Listed here are 8 films with (11-20) faces together with their ionisation energy and band gap, as calculated in GPAW 26.7.0 with local orbitals at the PBE level.

<table>
<tr><th>crystal</th><th>crystal structure</th><th>film</th><th>ionisation energy (eV)</th><th>band gap (eV)</th></tr>
<tr><td>ScAgS2(11-20)</td><td>R3m</td><td>3.8 Å</td><td>5.857</td><td>1.95</td></tr>
<tr><td>ZnCdTe2(11-20)</td><td>P3m1</td><td>9.0 Å</td><td>5.382</td><td>1.79</td></tr>
<tr><td>SiGe2Sn(11-20)</td><td>R3m</td><td>6.3 Å, H-capped</td><td>4.628</td><td>1.28</td></tr>
<tr><td>GaInSbAs(11-20)</td><td>R3m</td><td>8.8 Å</td><td>4.622</td><td>0.85</td></tr>
<tr><td>MgPbTeSe(11-20)</td><td>R3m</td><td>6.4 Å</td><td>4.603</td><td>0.74</td></tr>
<tr><td>SnPbTeS(11-20)</td><td>R3m</td><td>4.4 Å</td><td>4.556</td><td>1.28</td></tr>
<tr><td>InCuO2(11-20)</td><td>R-3m</td><td>10.1 Å</td><td>4.495</td><td>0.15</td></tr>
<tr><td>Ge3Sn(11-20)</td><td>R3m</td><td>12.7 Å, H-capped</td><td>4.252</td><td>0.24</td></tr>
</table>

- The band gap is largest for ScAgS2(11-20), at 1.95 eV, and smallest for InCuO2(11-20), at 0.15 eV.
- There is a broad tendency for the band gap and the ionisation energy to rise together, with some exceptions.
- Compare SnPbTeS(11-20) and GaInSbAs(11-20): the band gap is larger for SnPbTeS(11-20) (1.28 eV as opposed to 0.85 eV), yet the ionisation energy of SnPbTeS(11-20) is lower, at 4.556 eV against 4.622 eV.